## A table of band gap, formation energy and lattice parameter a for crystals with the half-Heusler structure

The following table collects band gap, formation energy and lattice parameter a for 8 crystals with the half-Heusler structure. These are calculated values, obtained with r2SCAN+D3(BJ) using the unnamed plane-wave code.

| crystal | band gap (eV) | formation energy (eV/atom) | a (Å) |
|---|---|---|---|
| MgHgBi | 0.0 | 0.03 | 6.9348 |
| CeTeO | 0.8 | -1.35 | 6.6841 |
| LiMgBi | 0.0 | -0.34 | 6.4394 |
| MgCuBi | 0.0 | -0.15 | 6.3094 |
| CeSeO | 1.1 | -2.05 | 6.2675 |
| CeSO | 1.3 | -2.43 | 6.0594 |
| LiZnP | 1.5 | -0.67 | 5.6592 |
| LiCuS | 1.5 | -0.90 | 5.4801 |

- The series CeSO 1.3 eV, CeSeO 1.1 eV, CeTeO 0.8 eV differs in a single element, taken further down the same group each time. Along it the band gap drops at every step.
- There is a tendency in the table for the band gap to be smaller where the lattice parameter a is larger.
- CeTeO and MgCuBi are one example that goes against this tendency. CeTeO has the larger lattice parameter a (6.6841 Å against 6.3094 Å), but its band gap is larger: 0.8 eV against 0.0 eV.
- Among the crystals, 3 contain magnesium. Their mean band gap is 0.0 eV, against 1.2 eV for the other crystals.